Computed maximum atomic spin moments for crystals that contain selenium

We calculated the maximum atomic spin moments of 8 crystals that contain selenium with SCAN, using VASP, and collected the results in the table. All structures had first been relaxed with a separate method, PBEsol. You can get the mean atomic mass from the formula alone, without any calculation of the crystal.

| crystal | structure | max. spin moment of an atom (μB) | mean atomic mass (u) |
|---|---|---|---|
| TaVSe5 | P2/m | 1.322 | 89.54 |
| VSnSe4 | Pc | 1.621 | 80.92 |
| VMoSe4 | Pc | 1.723 | 77.13 |
| HfVSe4 | R-3m | 1.998 | 90.89 |
| V2CdSe4 | spinel | 2.023 | 75.74 |
| MoSe2 | Pa-3 | 2.125 | 84.63 |
| Mn2BiSbSe4I2 | Cm | 4.405 | 101.03 |
| Mn2TeSe | P3m1 | 4.486 | 79.11 |

- Among these crystals, TaVSe5 has the smallest maximum atomic spin moment (1.322 μB) and Mn2TeSe the largest (4.486 μB).
- In this table, mean atomic mass and maximum atomic spin moment show no clear relation.
- Averaged over the 5 crystals that contain vanadium, the maximum atomic spin moment is 1.737 μB. The remaining crystals average 3.672 μB.